Results for elemental crystals: shortest interatomic distance and c/a ratio

The shortest interatomic distance and c/a ratio of 14 elemental crystals were computed at the PBEsol level with the unnamed plane-wave code. The table below gives the results.

| crystal | structure | shortest distance (Å) | c/a |
|---|---|---|---|
| C | P4_32_12 | 1.56 | 1.23 |
| Cu | P6_3/mmc | 2.52 | 3.29 |
| As | R-3m | 2.52 | 2.60 |
| Pt | hcp | 2.73 | 1.72 |
| Te | P3_121 | 2.91 | 1.38 |
| Sb | R-3m | 2.91 | 2.51 |
| Mg | P6/mmm | 2.92 | 0.61 |
| Bi | R-3m | 3.06 | 2.52 |
| Hf | hcp | 3.10 | 1.58 |
| Mg | hcp | 3.17 | 1.64 |
| Sc | hcp | 3.18 | 1.55 |
| Lu | R-3m | 3.33 | 7.15 |
| Na | hcp | 3.72 | 1.63 |
| Sr | hcp | 4.19 | 1.64 |

Of all entries, Lu gave the largest c/a ratio (7.15) and Mg (P6/mmm) the smallest (0.61). In this set, the shortest interatomic distance did not follow the c/a ratio in any clear way.